**Crystals of space group I-42m that contain tellurium compared by maximum zone-centre phonon frequency without LO shift and lattice parameter a**

Computed with PBEsol (VASP): maximum zone-centre phonon frequency without LO shift and lattice parameter a for 7 crystals of space group I-42m that contain tellurium.

| crystal | max. phonon at Γ, no LO shift (cm⁻¹) | a (Å) |
|---|---|---|
| K2HgSnTe4 | 182.22 | 8.54 |
| Rb2HgSnTe4 | 183.19 | 8.75 |
| Cs2HgSnTe4 | 184.01 | 9.02 |
| KAg2SbTe4 | 189.47 | 7.32 |
| GaAgHg2Te4 | 192.45 | 6.38 |
| Tl2CdGeTe4 | 210.16 | 8.31 |
| Mg2GaAgTe4 | 261.39 | 6.36 |

Mg2GaAgTe4 tops the table in maximum zone-centre phonon frequency without LO shift with 261.39 cm⁻¹, while K2HgSnTe4 sits at the bottom with 182.22 cm⁻¹. The maximum zone-centre phonon frequency without LO shift and the lattice parameter a tend to move in opposite directions: higher maximum zone-centre phonon frequency without LO shift, smaller lattice parameter a. An exception: Cs2HgSnTe4 has a higher maximum zone-centre phonon frequency without LO shift than K2HgSnTe4 (184.01 cm⁻¹, 182.22 cm⁻¹), and still its lattice parameter a is larger (9.02 Å, 8.54 Å). Split the table: the 4 crystals that contain mercury average 185.47 cm⁻¹ in maximum zone-centre phonon frequency without LO shift, the others 220.34 cm⁻¹. Down the group, the maximum zone-centre phonon frequency without LO shift goes up step by step (K2HgSnTe4 182.22 cm⁻¹, Rb2HgSnTe4 183.19 cm⁻¹, Cs2HgSnTe4 184.01 cm⁻¹). Keep in mind that this type of calculation doesn't establish that every crystal listed can be made. Some are hypothetical.